The table lists the minimum direct gap and mean nearest-neighbour distance of 10 films with (11-20) faces that contain antimony, calculated with LDA in GPAW.

```
crystal,crystal structure,film,minimum direct gap (eV),mean nearest-neighbour distance (Å)
B2SbAs(11-20),R3m,7.0 Å,0.70,2.06
In2SbAs(11-20),R3m,8.8 Å,0.72,2.64
GaInSbAs(11-20),R3m,8.5 Å,0.83,2.54
GaInSb2(11-20),P3m1,6.6 Å,0.91,2.65
Al2SbAs(11-20),R3m,10.4 Å,1.00,2.48
GaBSbAs(11-20),R3m,3.8 Å,1.26,2.14
AlIn2Sb3(11-20),P3m1,4.5 Å,1.33,2.67
AlGaSbAs(11-20),P3m1,8.3 Å,1.38,2.46
Al2InSb3(11-20),P3m1,4.4 Å,1.40,2.62
AlInSbN(11-20),R3m,3.8 Å,1.68,2.05
```

The minimum direct gap does not follow the mean nearest-neighbour distance in any recognisable way within this table. With 2.67 Å, AlIn2Sb3(11-20) has the largest mean nearest-neighbour distance of all, while the mean nearest-neighbour distance of AlInSbN(11-20), 2.05 Å, is the smallest in the table.